### Basal-plane Drude plasma energy, elastic constant C11 and product of resistivity and mean free path for crystals that contain vanadium

The basal-plane Drude plasma energy, elastic constant C11 and product of resistivity and mean free path given below for 10 crystals that contain vanadium were obtained from PBEsol calculations performed with VASP.

| crystal | structure | basal-plane Drude plasma energy (eV) | C11 (GPa) | resistivity × mean free path (×10⁻¹⁶ Ω m²) |
|---|---|---|---|---|
| TaVC2 | P-3m1 | 4.01 | 511.25 | 10.0 |
| VAlC2 | R-3m | 4.97 | 490.93 | 12.9 |
| ZrVC2 | P4/mmm | 4.14 | 487.91 | 10.5 |
| TiV2CN2 | P-6m2 | 3.90 | 550.56 | 10.8 |
| NbVN2 | P-6m2 | 3.05 | 604.24 | 18.1 |
| VWCN | P3m1 | 2.21 | 688.37 | 32.1 |
| VFe | CsCl type | 5.64 | 298.66 | 5.4 |
| Zr2VN3 | I4/mmm | 6.94 | 447.65 | 8.1 |
| V2C | P-3m1 | 2.41 | 467.11 | 24.1 |
| Ti2VC3 | I4/mmm | 4.34 | 538.59 | 11.7 |

As a rule, though not in every case, the elastic constant C11 is lower for crystals whose basal-plane Drude plasma energy is higher. A comparison of Ti2VC3 and V2C runs against this tendency. Ti2VC3 has the higher basal-plane Drude plasma energy of the two (4.34 eV against 2.41 eV), while its elastic constant C11 (538.59 GPa) is higher than that of V2C (467.11 GPa). A mean elastic constant C11 of 572.70 GPa is found for the 4 crystals that contain nitrogen, and a mean of 465.74 GPa for all others.